Calculated density, elastic constant C33 and formation energy of crystals of space group I4mm

The density, elastic constant C33 and formation energy shown below were not measured but calculated, with PET-OMAD-S in UPET 0.3.1, for 17 crystals of space group I4mm.

| crystal | density (g/cm³) | C33 (GPa) | formation energy (eV/atom) |
|---|---|---|---|
| Zr3Hf3WN7 | 11.4 | 554.38 | −1.66 |
| Zr3Hf3RuN7 | 10.5 | 520.89 | −1.62 |
| Hf2NbCN2 | 11.9 | 549.82 | −1.44 |
| Ti2NbCN2 | 6.4 | 516.65 | −1.43 |
| Zr2NbCN2 | 7.5 | 515.13 | −1.42 |
| Nb2VCN2 | 7.6 | 580.65 | −0.97 |
| HfTi3Ge2 | 7.8 | 258.88 | −0.70 |
| SrGa3Pt | 8.1 | 123.86 | −0.69 |
| Ti3NbGe2 | 6.6 | 274.44 | −0.63 |
| Ti3TaGe2 | 8.2 | 275.04 | −0.59 |
| YZnAu | 9.9 | 115.69 | −0.56 |
| SrAgGe3 | 6.4 | 90.94 | −0.35 |
| PtMoSi | 12.5 | 312.50 | −0.30 |
| SrMg2AlIn | 3.5 | 68.82 | −0.22 |
| Hg4PbSe2S3 | 9.3 | 121.38 | −0.14 |
| Pt6BiSb | 18.3 | 192.31 | −0.11 |
| CuAgRu | 10.9 | 202.97 | 0.38 |

As a rule of thumb for this table, a higher elastic constant C33 mostly comes with a lower formation energy, even if not every pair of crystals follows it. The comparison of PtMoSi with SrGa3Pt goes against the trend. Although PtMoSi has the higher elastic constant C33 of the two, 312.50 GPa rather than 123.86 GPa, its formation energy is higher: −0.30 eV/atom against −0.69 eV/atom. The tendency also fails for CuAgRu compared with SrAgGe3. Here CuAgRu is the crystal with the higher elastic constant C33 (202.97 GPa versus 90.94 GPa), and still its formation energy is higher, since it comes to 0.38 eV/atom, whereas SrAgGe3 has −0.35 eV/atom. If we sort the table by elastic constant C33, Nb2VCN2 comes out on top with 580.65 GPa, and SrMg2AlIn sits at the bottom with 68.82 GPa.